Calculated minimum optical phonon frequency and minimum direct gap for crystals that contain oxygen

This table contains calculated values of minimum optical phonon frequency and minimum direct gap for 8 crystals that contain oxygen. The calculations used PBEsol and were carried out in VASP.

```
crystal    structure  min. optical phonon at Γ (cm⁻¹)  minimum direct gap (eV)
Sr2ZrPbO6     P4/mmm                            -87.8                      1.3
CeO2          rutile                             58.9                      2.2
ZrSn3O6       P4/mmm                           -178.3                      1.7
Mg2ZrPbO6      Fm-3m                           -303.5                      0.7
K2ZnO2          Immm                           -138.4                      0.5
La2YCu3O6       C2/m                             61.6                      2.5
ZrTi3O8         C222                             81.2                      2.2
Li2TaNbO6         C2                             67.9                      3.8
```

The largest value of minimum direct gap is found for Li2TaNbO6, the smallest for K2ZnO2. The two values are 3.8 eV and 0.5 eV. The data show a tendency for a higher minimum optical phonon frequency to go with a larger minimum direct gap. The tendency does not hold for ZrTi3O8 compared with La2YCu3O6. Although the minimum optical phonon frequency of ZrTi3O8 is higher (81.2 cm⁻¹ against 61.6 cm⁻¹), its minimum direct gap, 2.2 eV, is smaller than the 2.5 eV of La2YCu3O6.

A negative value in this table is to be read as an imaginary frequency. Where one occurs, the structure is not stable in the form considered.